# Minimum direct gap and formation energy calculated for crystals of space group P-6m2 that contain nitrogen

We consider 6 crystals of space group P-6m2 that contain nitrogen. Their minimum direct gap and formation energy were calculated at the PBEsol level with SIESTA 5.4.2 and are listed in the table. Unlike the other columns, the mean atomic mass is fixed by the formula and was not calculated.

| crystal | mean atomic mass (u) | minimum direct gap (eV) | formation energy (eV/atom) |
|---|---|---|---|
| Sc3GaN4 | 33 | 1.38 | -1.7243 |
| Sc5GaN6 | 32 | 1.54 | -1.8675 |
| Y5GaN6 | 50 | 0.98 | -1.6392 |
| Sc2BrNF2 | 37 | 1.88 | -2.8797 |
| La2BrNF2 | 68 | 1.48 | -3.0169 |
| Y2BrNF2 | 52 | 2.46 | -3.0537 |

Crystals with a larger minimum direct gap tend to have a lower formation energy, although the trend is not strict. An example that departs from the trend is Sc5GaN6. Its minimum direct gap of 1.54 eV lies above the 1.48 eV of La2BrNF2, yet its formation energy is higher: -1.8675 eV/atom against -3.0169 eV/atom. In the series Sc2BrNF2 -2.8797 eV/atom, Y2BrNF2 -3.0537 eV/atom, La2BrNF2 -3.0169 eV/atom, only one element changes, moving down a group of the periodic table, but the formation energy does not change in one direction throughout. A mean formation energy of -2.9834 eV/atom is found for the 3 crystals that contain bromine, compared with -1.7437 eV/atom for the rest.